**Computed density and mean nearest-neighbour distance for selected crystals that contain antimony**

The values in the table were not taken from experiment but calculated with PBEsol in SIESTA: they gave the density and mean nearest-neighbour distance of 10 crystals that contain antimony. The column for mean atomic mass did not come from the calculations. It was worked out from the formula.

\begin{tabular}{lrrr}
\hline
crystal & density (g/cm³) & mean atomic mass (u) & mean nearest-neighbour distance (Å) \\
\hline
InSb (Pmmn) & 7.2 & 118 & 3.0292 \\
GaIn3Sb4 (Amm2) & 5.6 & 113 & 2.7508 \\
CoNiSb6 (C2/m) & 7.4 & 106 & 2.5328 \\
NiSb (zinc blende) & 6.6 & 90 & 2.4505 \\
In3SbP2 (Imm2) & 5.1 & 88 & 2.6040 \\
AlIn3Sb2P2 (Amm2) & 4.9 & 85 & 2.5760 \\
AlGaBSb3 (Imm2) & 5.2 & 79 & 2.5079 \\
Ga2B2Sb3As (Pm) & 5.6 & 75 & 2.3538 \\
Ga2SbAs2P (Cm) & 5.0 & 74 & 2.4364 \\
AlBSbAs (Pmm2) & 4.6 & 59 & 2.3017 \\
\hline
\end{tabular}

At one end of the range stood InSb, with a mean nearest-neighbour distance of 3.0292 Å, the largest mean nearest-neighbour distance in the table. At the other end stood AlBSbAs, with 2.3017 Å. On the whole, the mean atomic mass was higher where the mean nearest-neighbour distance was larger. This did not hold for In3SbP2 and CoNiSb6. Although the mean nearest-neighbour distance was larger for In3SbP2 (2.6040 Å) than for CoNiSb6 (2.5328 Å), the mean atomic mass of In3SbP2 (88 u) was lower than that of CoNiSb6 (106 u).